### Band gaps of crystals that contain bromine

For 10 crystals that contain bromine we compute the band gaps with HSE06@PBE, using GPAW 26.7.0, and collect the results in the table below. Before these calculations, we relax the crystal structures with PBE+D3(BJ). We derive the mean atomic mass from the formula alone, not from the calculations.

```
crystal,band gap (eV),mean atomic mass (u)
Mg2BrCl3 (P3m1),5.782,39.1
BeBrCl (Pbam),6.868,41.5
In2BrClO2 (Pmm2),3.147,62.8
As4Se2S2Br3Cl (Pm),1.867,66.4
ZrBr4 (P2/c),4.128,82.2
GaAgBr4 (C2/m),2.164,82.9
TaPBr8 (P2/m),1.011,85.1
LiAgAu2Br8 (P-1),1.473,95.7
MgPbI2Br2 (Pmm2),2.861,107.5
AuBiBr4 (Cmmm),1.374,120.9
```

Among these crystals, BeBrCl has the largest band gap, 6.868 eV, and TaPBr8 the smallest, 1.011 eV. The band gap and the mean atomic mass largely run against each other: where the band gap is larger, the mean atomic mass is usually lower. MgPbI2Br2 and As4Se2S2Br3Cl depart from the trend. With a band gap of 2.861 eV, MgPbI2Br2 exceeds As4Se2S2Br3Cl (1.867 eV), yet the mean atomic mass of MgPbI2Br2, 107.5 u, is higher than that of As4Se2S2Br3Cl, 66.4 u. A mean band gap of 4.416 eV characterizes the 4 crystals that contain chlorine, compared with 2.168 eV for the others.